# Values of gap between filled and empty levels and defect formation energy for tellurium vacancies

For 11 tellurium vacancies, the gap between filled and empty levels and defect formation energy were computed with PBE using GPAW, and the results are given in the table.

| crystal | crystal structure | defect | gap between filled and empty levels (eV) | defect formation energy (eV) |
|---|---|---|---|---|
| MgCd3Te4 | P3m1 | Te vacancy (site 1 of 4), cell of 31 atoms | 1.06 | 2.578 |
| HfTeS | – | Te vacancy, sheet, cell of 35 atoms | 0.00 | 2.205 |
| Ga2TeSe | – | Te vacancy (site 3 of 3), sheet, cell of 35 atoms | 1.15 | 2.118 |
| ZnTe | wurtzite | Te vacancy, +1% biaxial strain in the (0001) plane, cell of 35 atoms | 1.28 | 2.074 |
| SnBiSbTe4 | – | Te vacancy (next to 3 Bi and 3 Sn), sheet, cell of 27 atoms | 0.14 | 1.821 |
| Bi2Sb2Te4SeS | – | Te vacancy (site 2 of 4), sheet, cell of 19 atoms | 0.00 | 1.688 |
| CdTe | zinc blende | Te vacancy, cell of 31 atoms | 1.04 | 1.570 |
| GeSb2Te4 | – | Te vacancy (next to 6 Sb), sheet, cell of 27 atoms | 0.16 | 1.560 |
| SrLi3GaTe4 | P-43m | Te vacancy, cell of 35 atoms | 0.73 | 1.409 |
| BiSbTe2Se | – | Te vacancy (next to 2 Bi and 1 Sb), sheet, cell of 19 atoms | 0.46 | 1.333 |
| Cs2Te3 | Cmc2_1 | Te vacancy (5-fold site), cell of 29 atoms | 0.44 | 0.048 |

Taken as a group, the 4 crystals that contain antimony average 0.19 eV in gap between filled and empty levels. The others average 0.81 eV. A trend linking the gap between filled and empty levels to the defect formation energy cannot be discerned among these values.